The following table holds the minimum direct gaps of 7 crystals that contain antimony. The values come from calculations in CP2K with PBE+D3. The geometries had been relaxed with PBE before the present calculations. The column of mean atomic mass is derived from the formula alone.

| crystal | structure | mean atomic mass (u) | minimum direct gap (eV) |
|---|---|---|---|
| Al2Ga2InSb5 | Imm2 | 92 | 0.2 |
| Al2GaSb3 | P3m1 | 81 | 0.4 |
| KSb | P2_1/c | 80 | 0.7 |
| CuSbS2 | Pnma | 62 | 0.8 |
| Na3Li3Sb2 | P3m1 | 42 | 0.9 |
| Na2BiSbO4 | C2 | 55 | 1.2 |
| Sr2AlSbO6 | Fm-3m | 42 | 1.6 |

In the table, the minimum direct gap of Sr2AlSbO6 (1.6 eV) is the largest, and that of Al2Ga2InSb5 (0.2 eV) the smallest. Across the table, the minimum direct gap mostly decreases as the mean atomic mass increases. Compared with Na3Li3Sb2, Na2BiSbO4 has a higher mean atomic mass (55 u against 42 u) but a minimum direct gap that is larger (1.2 eV against 0.9 eV). This pair runs against the tendency.